Mean nearest-neighbour distance and surface energy of films that contain tellurium

For 12 films that contain tellurium, the table gives the mean nearest-neighbour distance and surface energy. The calculations used PET-MAD-S 1.6 as implemented in UPET.

```
crystal           crystal structure    film  mean nearest-neighbour distance (Å)  surface energy (J/m²)
Pb5Te3Se2(11-20)               R-3m   4.5 Å                               2.9325                  0.217
Na2Bi2TeS3(010)                  Cm   6.3 Å                               2.6419                  0.569
Cd3Te2Se(010)                  Imm2   6.9 Å                               2.7002                  0.313
SnTe(001)                 rock salt  18.9 Å                               2.9857                  0.174
ZnTe(10-10)                wurtzite  15.1 Å                               2.6046                  0.312
Zn3Te2S(010)                     Cm  18.9 Å                               2.4457                  0.331
Cs2TeCl6(111)                 Fm-3m  18.7 Å                               2.8083                  0.089
Ag2Te(010)                   P2_1/c   4.4 Å                               2.7469                  0.279
HgCdTe2(11-20)                 P3m1  11.5 Å                               2.8008                  0.211
PdTe(10-10)               NiAs type   3.6 Å                               2.7205                  0.347
Zn3Cd2TeSe4(100)               Imm2   6.3 Å                               2.4973                  0.394
Hg2TeSe(110)                 Pmc2_1   3.9 Å                               2.6454                  0.149
```

There is a tendency for the surface energy to decrease as the mean nearest-neighbour distance increases. An exception is Pb5Te3Se2(11-20). Its mean nearest-neighbour distance is larger than that of Hg2TeSe(110) (2.9325 Å against 2.6454 Å), but its surface energy is higher: 0.217 J/m² against 0.149 J/m². Na2Bi2TeS3(010) and Zn3Te2S(010) are also an exception. Na2Bi2TeS3(010) has the larger mean nearest-neighbour distance (2.6419 Å against 2.4457 Å), yet its surface energy is higher (0.569 J/m² against 0.331 J/m²). With almost equal mean nearest-neighbour distances (2.6419 Å and 2.6454 Å), Na2Bi2TeS3(010) and Hg2TeSe(110) still differ in surface energy: 0.569 J/m² against 0.149 J/m².